**Electron affinity, ionisation energy and minimum direct gap, films that contain aluminium**

Entries: 9 films that contain aluminium. For each, electron affinity, ionisation energy and minimum direct gap as calculated with PBEsol+D3(BJ) (SIESTA). Before the runs, all structures had been relaxed with PBE.

| crystal | crystal structure | film | electron affinity (eV) | ionisation energy (eV) | minimum direct gap (eV) |
|---|---|---|---|---|---|
| Al2O3(0001) | R-3c | 6.6 Å | 1.994 | 7.0 | 5.0 |
| LiAlO2(11-20) | R-3m | 5.7 Å | 2.527 | 6.1 | 3.5 |
| AlAs(110) | zinc blende | 16.2 Å | 4.276 | 5.3 | 1.6 |
| AlInHgO4(11-20) | R3m | 5.0 Å | 4.972 | 6.6 | 1.6 |
| Al3GaAs3P(010) | Cm | 8.0 Å | 4.156 | 5.3 | 1.5 |
| AlN(10-10) | wurtzite | 8.1 Å | 3.104 | 5.7 | 2.6 |
| AlInAs2(11-20) | R3m | 8.4 Å | 3.869 | 5.1 | 1.3 |
| AlInCdO4(11-20) | R3m | 6.7 Å | 4.837 | 6.0 | 1.2 |
| Al3Ga2Sb4As(11-20) | R3m | 8.7 Å | 3.936 | 4.7 | 1.2 |

Crystals that contain arsenic: 4, mean minimum direct gap 1.4 eV. All others: mean 2.8 eV. In most rows a larger minimum direct gap goes with a higher ionisation energy. Counterexample: minimum direct gap of AlAs(110) is larger than that of AlInCdO4(11-20) (1.6 eV, 1.2 eV), yet the ionisation energy of AlAs(110) is lower (5.3 eV, 6.0 eV).